Table of shear modulus and density for crystals of three elements

The table lists the shear modulus and density of 9 crystals of three elements, calculated with MACE-MPA-0 in MACE 0.3.16.

| crystal | structure | shear modulus (GPa) | density (g/cm³) |
|---|---|---|---|
| CoPdPt | I4mm | 87.9 | 14.1 |
| TiTa5C6 | Cmmm | 219.9 | 12.9 |
| NiPdGe | P-62m | 28.4 | 9.5 |
| CoNi3Cu4 | R3m | 71.7 | 8.9 |
| FeCo2Si | Heusler | 83.0 | 7.6 |
| ZrTeO | P2_13 | 33.6 | 7.3 |
| NaAg4Br5 | C2/m | 8.8 | 5.5 |
| CsPbCl3 | cubic perovskite | 9.9 | 3.9 |
| KCrS2 | R-3m | 36.3 | 3.1 |

Extremes of shear modulus: maximum 219.9 GPa (TiTa5C6), minimum 8.8 GPa (NaAg4Br5). Crystals with a higher shear modulus tend to have a higher density.

An exception is FeCo2Si: its shear modulus is higher than that of NiPdGe (83.0 GPa against 28.4 GPa), yet its density is lower (7.6 g/cm³ against 9.5 g/cm³). The tendency also fails for KCrS2 relative to NaAg4Br5. With a higher shear modulus (36.3 GPa against 8.8 GPa), KCrS2 has a density of 3.1 g/cm³, which is lower than the 5.5 g/cm³ of NaAg4Br5.